# Computed linear thermal expansion coefficient at 300 K, bulk modulus, entropy at 298 K and Grüneisen parameter of crystals that contain silicon

For 17 crystals that contain silicon, the linear thermal expansion coefficient at 300 K, bulk modulus, entropy at 298 K and Grüneisen parameter were calculated with PBEsol using VASP, and the results are collected in the table.

| crystal | structure | linear thermal expansion at 300 K (×10⁻⁶/K) | bulk modulus (GPa) | entropy at 298 K (J/(K·mol of atoms)) | Grüneisen parameter at 300 K |
|---|---|---|---|---|---|
| Mg2Si | antifluorite | 14.03 | 56.6 | 25.42 | 1.35 |
| LaYRu4Si4 | Cmmm | 6.65 | 151.4 | 26.86 | 1.35 |
| Ca2Si | antifluorite | 13.50 | 39.0 | 31.86 | 1.21 |
| TiSi | Cmcm | 7.64 | 154.9 | 20.18 | 1.45 |
| LaSi | Pnma | 8.53 | 73.8 | 34.33 | 1.17 |
| CaCu2Si2 | Fmmm | 12.68 | 102.5 | 28.00 | 1.62 |
| Ca3Al2Si2 | Immm | 12.61 | 52.4 | 29.55 | 1.20 |
| Si4Ge3C | P-43m | 3.69 | 99.8 | 22.39 | 0.58 |
| BaSi | Cmcm | 11.82 | 36.2 | 38.77 | 0.97 |
| RuMoSi | half-Heusler | 5.09 | 229.6 | 24.43 | 1.50 |
| Mg4SiPb | P4/mmm | 16.45 | 47.3 | 31.98 | 1.45 |
| CdSiAsP | I2_12_12_1 | 4.50 | 74.6 | 30.40 | 0.61 |
| MoSi2 | P6_222 | 6.89 | 221.6 | 20.07 | 1.73 |
| CoSi | P2_13 | 8.26 | 242.1 | 20.08 | 1.81 |
| Ba2SrAl3Si3H3 | R3 | 11.92 | 53.9 | 23.21 | 1.14 |
| In2Si2O7 | C2/m | 2.16 | 161.6 | 17.24 | 0.44 |
| SrSi2 | I4_1/amd | 14.09 | 59.1 | 29.57 | 1.41 |

- Of the crystals in the table, CoSi had the highest bulk modulus, at 242.1 GPa, and BaSi the lowest bulk modulus, at 36.2 GPa.
- A higher bulk modulus tended to go with a lower entropy at 298 K in this set.
- LaSi did not follow this tendency. Its bulk modulus was higher than that of Ca3Al2Si2 (73.8 GPa against 52.4 GPa), yet its entropy at 298 K was higher, at 34.33 J/(K·mol of atoms) against 29.55 J/(K·mol of atoms).